### Calculated elastic constant C13, maximum zone-centre phonon frequency without LO shift, mean nearest-neighbour distance and elastic constant C12 of crystals that contain silver

For 8 crystals that contain silver, the following table gives the elastic constant C13, maximum zone-centre phonon frequency without LO shift, mean nearest-neighbour distance and elastic constant C12 as calculated with MACE-MPA-0 in MACE 0.3.16.

| crystal | structure | C13 (GPa) | max. phonon at Γ, no LO shift (cm⁻¹) | mean nearest-neighbour distance (Å) | C12 (GPa) |
|---|---|---|---|---|---|
| Hf2Ag2O5 | P4/mmm | 72 | 754.94 | 2.185 | 541.45 |
| ScAgSO | P3m1 | 52 | 397.32 | 2.248 | 69.19 |
| CsAg3O2 | P-3m1 | 4 | 491.33 | 2.364 | 14.01 |
| Co7Ag2Sn3 | P3m1 | 84 | 218.52 | 2.526 | 110.41 |
| Al3Ni2Ag3 | P4mm | 89 | 305.18 | 2.608 | 111.98 |
| Li3Ag3AsP | P3m1 | 26 | 364.31 | 2.617 | 57.92 |
| Co3Ag | I4/mmm | 138 | 224.13 | 2.618 | 159.54 |
| NiCu3Ag2Sn2 | R3m | 75 | 181.27 | 2.652 | 83.04 |

The maximum zone-centre phonon frequency without LO shift is highest for Hf2Ag2O5, at 754.94 cm⁻¹, and lowest for NiCu3Ag2Sn2, at 181.27 cm⁻¹. The maximum zone-centre phonon frequency without LO shift and the mean nearest-neighbour distance largely run against each other: a higher maximum zone-centre phonon frequency without LO shift usually comes with a smaller mean nearest-neighbour distance. The tendency does not hold for Li3Ag3AsP and Co7Ag2Sn3. With 364.31 cm⁻¹ against 218.52 cm⁻¹, Li3Ag3AsP has the higher maximum zone-centre phonon frequency without LO shift, yet its mean nearest-neighbour distance is larger: 2.617 Å against 2.526 Å. Of the crystals in the table, 3 contain oxygen. Their mean maximum zone-centre phonon frequency without LO shift is 547.86 cm⁻¹, that of the others 258.68 cm⁻¹.